For 10 crystals of two elements, the volume per atom and density were calculated with PBEsol+SOC using VASP, and the results are collected below. Keep in mind that the mean atomic mass comes straight from the formula, not from the calculations.

```
crystal,structure,volume per atom (Å³),mean atomic mass (u),density (g/cm³)
MgTe,wurtzite,33.4,76,3.771
GeTe,rock salt,25.9,100,6.427
SnTe,rock salt,31.1,123,6.574
LuAl2,cubic Laves,18.8,76,6.733
LaN,rock salt,18.1,76,7.032
Sn3Pb,I-42d,28.2,141,8.296
PbTe,rock salt,33.3,167,8.350
HfSe,WC type,18.7,129,11.401
TaC,rock salt,11.0,96,14.597
TaAu,P4/mmm,16.9,189,18.556
```

- Crystals with a larger volume per atom mostly have a lower density.
- PbTe and GeTe go against this: PbTe has a volume per atom of 33.3 Å³ and GeTe one of 25.9 Å³, but the density is 8.350 g/cm³ for PbTe and 6.427 g/cm³ for GeTe, so that of PbTe is higher.
- The higher density of PbTe comes from its heavier atoms, at 167 u on average against 100 u for GeTe. This outweighs the larger volume per atom of PbTe, since density is simply mean atomic mass divided by volume per atom.
- Looking at the volume per atom, TaC is at the low end of the table with 11.0 Å³ and MgTe at the high end with 33.4 Å³.